Here you'll find 16 sheets that contain sulfur. For each, the band gap, electron affinity and ionisation energy were calculated with rev-vdW-DF2 in CP2K 2026.2. For the structures, we relied on a prior relaxation with PBE+D3(BJ).

```
crystal,form,band gap (eV),electron affinity (eV),ionisation energy (eV)
ZrSnS4,single layer,0.201,6.6,6.75
ZrHf2Ti2S10,2 layers,0.534,5.8,6.37
Zr2HfS6,2 layers,1.032,5.6,6.65
ZrHfSn2S8,single layer,1.305,5.5,6.83
ZrHf3S8,single layer,1.190,5.4,6.59
ZrHf2Se2S4,2 layers,0.748,5.4,6.11
ZrHf2Se4S2,single layer,0.559,5.3,5.87
Hf3Se2S4,single layer,0.868,5.2,6.10
Pt3SnSe6S2,2 layers,0.638,4.8,5.45
In3Se2S,2 layers,1.049,4.8,5.83
PtS2,single layer,1.804,4.6,6.42
MoS2,3 layers,0.982,4.5,5.47
WS2,4 layers,1.018,4.2,5.21
W2Se3S,2 layers,1.308,4.1,5.39
ReSeS,single layer,1.354,4.0,5.39
ZnPS3,single layer,2.156,3.8,5.97
```

At 6.6 eV, the electron affinity of ZrSnS4 is the largest electron affinity here. The smallest electron affinity is that of ZnPS3, at 3.8 eV. On the whole, a higher ionisation energy goes along with a larger electron affinity in this table. Compare PtS2 with ZrHf2Se4S2. Although the ionisation energy of PtS2 is higher (6.42 eV against 5.87 eV), its electron affinity is smaller, at 4.6 eV against 5.3 eV.